We calculated net spin moment per atom and density of states near the Fermi level for 8 crystals of space group Fm-3m with MS2 in GPAW, and the results are collected in the table below. Structural relaxation was done separately and earlier, with PBEsol. Keep in mind that the mean atomic mass is taken from the formula rather than calculated.

```
crystal     mean atomic mass (u)  net moment per atom (μB)  DOS within 0.2 eV of the Fermi level (states/eV per atom)
Cs2MnTlH6                     53                      0.40                                                        0.1
Cs2MnTlCl6                    74                      0.40                                                        0.2
Cs2MnTlF6                     64                      0.40                                                        0.3
K2MoCl6                       43                      0.22                                                        0.6
Fe3Si                         49                      1.00                                                        0.7
ZrFeF6                        33                      0.50                                                        0.8
Fe3Sn                         72                      1.67                                                        0.9
GaFe3                         59                      1.64                                                        1.0
```

In most cases a higher density of states near the Fermi level goes along with a larger net spin moment per atom. K2MoCl6 and Cs2MnTlH6 are a case where it does not hold. K2MoCl6 has 0.6 states/eV per atom for density of states near the Fermi level and Cs2MnTlH6 has 0.1 states/eV per atom, yet the net spin moment per atom of K2MoCl6 is smaller, at 0.22 μB against 0.40 μB.

Calculations like these do not tell us whether every one of these crystals can actually be made, and some exist only on paper.